# Table of volume per atom and density for crystals that contain scandium

ABINIT 10.8.3 calculations at the PBEsol level provide the volume per atom and density listed here for 11 crystals that contain scandium. No calculation is involved in the mean atomic mass, which is taken from the formula.

<table>
<tr><th>crystal</th><th>volume per atom (Å³)</th><th>density (g/cm³)</th><th>mean atomic mass (u)</th></tr>
<tr><td>Sc3BN4 (R-3m)</td><td>9.680</td><td>4.3</td><td>25.2</td></tr>
<tr><td>ScAlN2 (P-3m1)</td><td>9.725</td><td>4.3</td><td>25.0</td></tr>
<tr><td>ScAlN2 (R-3m)</td><td>9.725</td><td>4.3</td><td>25.0</td></tr>
<tr><td>ScGaN2 (P2/m)</td><td>10.332</td><td>5.7</td><td>35.7</td></tr>
<tr><td>YScAl2N4 (R3m)</td><td>10.496</td><td>4.8</td><td>30.5</td></tr>
<tr><td>ScHfN2 (P4/mmm)</td><td>11.190</td><td>9.3</td><td>62.9</td></tr>
<tr><td>ScGaN2 (P-6m2)</td><td>12.103</td><td>4.9</td><td>35.7</td></tr>
<tr><td>YScO3 (R32)</td><td>12.832</td><td>4.7</td><td>36.4</td></tr>
<tr><td>ScAg (CsCl type)</td><td>19.335</td><td>6.6</td><td>76.4</td></tr>
<tr><td>ScAuSn (half-Heusler)</td><td>22.056</td><td>9.1</td><td>120.2</td></tr>
<tr><td>Sc2GeTe4 (Cccm)</td><td>28.091</td><td>5.7</td><td>96.1</td></tr>
</table>

Crystals with a larger volume per atom mostly have a higher mean atomic mass as well. Compared with Sc3BN4, ScAlN2 (P-3m1) has the larger volume per atom (9.725 Å³ against 9.680 Å³), yet its mean atomic mass, at 25.0 u against 25.2 u, is lower.